This table gives calculated values of the density, mean nearest-neighbour distance and Fermi velocity for 12 crystals that contain silicon. All values come from revPBE calculations run in GPAW.

```
crystal     structure  density (g/cm³)  mean nearest-neighbour distance (Å)  mean Fermi velocity (×10⁵ m/s)
Si2GeC            R3m             3.72                                 2.06                           5.919
BaSi2       CdI2 type             4.07                                 2.76                           5.423
Sc2ZnSi        P4/mmm             4.08                                 2.88                           2.799
SiSn            P-3m1             4.33                                 2.59                           4.074
NiSi2        fluorite             4.65                                 2.37                           6.842
CoSi        rock salt             5.58                                 2.35                           4.208
NbSi             Cmmm             6.26                                 2.61                           6.998
CoSi        CsCl type             6.54                                 2.43                           2.559
Ni3Si      Cu3Au type             7.73                                 2.49                           1.619
NiPtSi   half-Heusler            10.41                                 2.44                           6.349
WSiGe            I4mm            10.71                                 2.66                           4.679
W2SiGe          P-6m2            12.34                                 2.55                           4.500
```

For these crystals, knowing the mean nearest-neighbour distance tells you little about the Fermi velocity. CoSi (CsCl type) and NiPtSi have nearly the same mean nearest-neighbour distance (2.43 Å and 2.44 Å), but their Fermi velocity differs clearly: 2.559 ×10⁵ m/s against 6.349 ×10⁵ m/s. With 2.88 Å, the mean nearest-neighbour distance of Sc2ZnSi is the largest in this table. The mean nearest-neighbour distance of Si2GeC, 2.06 Å, is the smallest.